# Exercise: comparing mean nearest-neighbour distance, band gap and lattice parameter c across crystals of space group P4/nmm

Here we look at 7 crystals of space group P4/nmm. Their mean nearest-neighbour distance, band gap and lattice parameter c were calculated with PBE+D3, using Quantum ESPRESSO 7.5, and are collected in the table. The mean atomic mass is taken from the formula, not computed in the calculations.

| crystal | mean nearest-neighbour distance (Å) | band gap (eV) | c (Å) | mean atomic mass (u) |
|---|---|---|---|---|
| CaLa | 3.6705 | 0.000 | 10.823 | 89 |
| BiIO | 2.7029 | 1.551 | 9.260 | 117 |
| BiBrO | 2.6278 | 2.187 | 8.251 | 102 |
| BaIn2 | 3.2761 | 0.000 | 8.172 | 122 |
| CaHBr | 2.5406 | 3.994 | 8.057 | 40 |
| BiClO | 2.5813 | 2.620 | 7.493 | 87 |
| NaZnP | 2.6171 | 0.989 | 6.840 | 40 |

Crystals with a larger mean nearest-neighbour distance mostly have a larger lattice parameter c as well. Check NaZnP and CaHBr for yourself. NaZnP has the larger mean nearest-neighbour distance (2.6171 Å, against 2.5406 Å for CaHBr), yet its lattice parameter c (6.840 Å) is smaller than that of CaHBr (8.057 Å).